The density and volume per atom of crystals that contain molybdenum

For 6 crystals that contain molybdenum, we calculated the density and volume per atom with PBEsol+D3, using GPAW. The results are collected in the table that follows. One column is different in kind: the mean atomic mass is simply worked out from the formula of each crystal.

```
crystal   structure  density (g/cm³)  mean atomic mass (u)  volume per atom (Å³)
Mo3Si         Pm-3n              9.3                    79                  14.1
PtMo        WC type             16.5                   146                  14.6
PtMo3    Cu3Au type             13.6                   121                  14.7
WMo            Cmmm             15.3                   140                  15.1
MoS2          P-3m1              5.5                    53                  16.1
MoSe2      P6_3/mmc              7.3                    85                  19.1
```

There is a general tendency in the table for a higher mean atomic mass to go along with a higher density. The tendency does not hold everywhere. Compared with Mo3Si, MoSe2 has a higher mean atomic mass (85 u against 79 u) but a lower density (7.3 g/cm³ against 9.3 g/cm³). At first it may seem odd that MoSe2 is less dense than Mo3Si while having the heavier atoms. The reason is that each atom takes up more room, 19.1 Å³ compared with 14.1 Å³, and that more than offsets the extra mass. Of all the crystals in the table, PtMo has the highest density, at 16.5 g/cm³, and MoS2 has the lowest, at 5.5 g/cm³.